# Crystals of 5 elements and their calculated mean nearest-neighbour distance and band gap

The following table holds 7 crystals of 5 elements. For each of them the mean nearest-neighbour distance and band gap were calculated with AM05, and the program used was Quantum ESPRESSO 7.5.

```
crystal       structure  mean nearest-neighbour distance (Å)  band gap (eV)
AlGaIn2Sb3As       Amm2                                 2.62          0.000
ZrZnCuAgSe4         I-4                                 2.45          0.825
AlGaIn2AsP3        Amm2                                 2.44          0.704
KNaTaNbO6          Pmmm                                 2.15          1.835
SrMgMoPbO6          I-4                                 2.07          2.118
KSrCO3F           P-6m2                                 1.84          4.262
TiSi2GeN4O2          P1                                 1.71          2.756
```

Of all the crystals in the table, AlGaIn2Sb3As has the largest mean nearest-neighbour distance, 2.62 Å, and TiSi2GeN4O2 the smallest, 1.71 Å. The mean nearest-neighbour distance and the band gap tend to move in opposite directions: crystals with a larger mean nearest-neighbour distance usually have a smaller band gap. ZrZnCuAgSe4 and AlGaIn2AsP3 go against the tendency. Although the mean nearest-neighbour distance of ZrZnCuAgSe4 is larger (2.45 Å versus 2.44 Å), its band gap is larger than that of AlGaIn2AsP3 (0.825 eV versus 0.704 eV).